The table below lists the bulk modulus, formation energy and transverse speed of sound of 10 crystals that contain tantalum, calculated with PBE in CP2K.

```json
[
  {"crystal": "TaB2", "structure": "P6/mmm", "bulk modulus (GPa)": 303.93, "formation energy (eV/atom)": -0.684, "transverse speed of sound (km/s)": 4.1},
  {"crystal": "TiTaRu2", "structure": "Heusler", "bulk modulus (GPa)": 234.97, "formation energy (eV/atom)": -0.552, "transverse speed of sound (km/s)": 2.6},
  {"crystal": "ZrTaGe2", "structure": "R-3m", "bulk modulus (GPa)": 129.61, "formation energy (eV/atom)": -0.351, "transverse speed of sound (km/s)": 2.6},
  {"crystal": "TaMoC2", "structure": "P4/mmm", "bulk modulus (GPa)": 333.12, "formation energy (eV/atom)": -0.293, "transverse speed of sound (km/s)": 4.2},
  {"crystal": "TaVSi2", "structure": "Pmmm", "bulk modulus (GPa)": 175.98, "formation energy (eV/atom)": -0.253, "transverse speed of sound (km/s)": 3.2},
  {"crystal": "TaTe4", "structure": "P4/mcc", "bulk modulus (GPa)": 31.98, "formation energy (eV/atom)": -0.220, "transverse speed of sound (km/s)": 1.6},
  {"crystal": "TiTaGe2", "structure": "R-3m", "bulk modulus (GPa)": 128.53, "formation energy (eV/atom)": -0.217, "transverse speed of sound (km/s)": 2.4},
  {"crystal": "TaW", "structure": "Cmmm", "bulk modulus (GPa)": 246.62, "formation energy (eV/atom)": -0.057, "transverse speed of sound (km/s)": 2.1},
  {"crystal": "TaNb3", "structure": "Fm-3m", "bulk modulus (GPa)": 174.58, "formation energy (eV/atom)": 0.006, "transverse speed of sound (km/s)": 1.9},
  {"crystal": "TaSi3Ge4", "structure": "P-43m", "bulk modulus (GPa)": 70.31, "formation energy (eV/atom)": 0.421, "transverse speed of sound (km/s)": 2.3}
]
```

Transverse speed of sound ranges from 1.6 km/s for TaTe4 up to 4.2 km/s for TaMoC2. Where formation energy is higher, transverse speed of sound is usually lower. Against the tendency, TaSi3Ge4 shows a higher formation energy than TaTe4 (0.421 eV/atom vs. −0.220 eV/atom), while its transverse speed of sound is higher (2.3 km/s vs. 1.6 km/s).